## Table of crystals of space group P4/mmm with densities

Here are 15 crystals of space group P4/mmm with their densities. These values come from PW91 calculations run in GPAW 26.7.0. Unlike the other columns, the mean atomic mass is simply worked out from the formula.

| crystal | mean atomic mass (u) | density (g/cm³) |
|---|---|---|
| VIr | 121.58 | 14.50 |
| PdRu | 103.75 | 11.88 |
| TaVC2 | 63.98 | 10.32 |
| Lu2Ga8Pd | 92.19 | 8.26 |
| Pb2TeS | 143.51 | 7.60 |
| ZrTaSi2 | 82.09 | 7.48 |
| ScInN2 | 46.95 | 6.38 |
| ScAlIn2O6 | 39.76 | 5.64 |
| TiVC2 | 30.71 | 5.32 |
| YScAs2 | 70.93 | 5.18 |
| YScN2 | 40.47 | 5.12 |
| BaSrF4 | 50.16 | 4.50 |
| NbP4 | 43.36 | 4.27 |
| YScP2 | 48.95 | 3.90 |
| CaF2 | 26.02 | 3.08 |

As a rough rule, crystals with a higher density here also tend to have a higher mean atomic mass, though not in every case. TiVC2 and YScP2 go against the trend. The density is higher for TiVC2 (5.32 g/cm³ versus 3.90 g/cm³), but the mean atomic mass of TiVC2 (30.71 u) is lower than that of YScP2 (48.95 u). Compared with TiVC2, the crystal YScP2 has heavier atoms but also more volume per atom, 20.84 Å³ against 9.58 Å³. Since density is mean atomic mass over volume per atom, the larger volume makes YScP2 the less dense one. Although Pb2TeS and ZrTaSi2 nearly match in density (7.60 g/cm³, 7.48 g/cm³), their mean atomic mass values of 143.51 u and 82.09 u are clearly apart. PW91 usually gives volumes slightly larger than measured, and so densities slightly too low.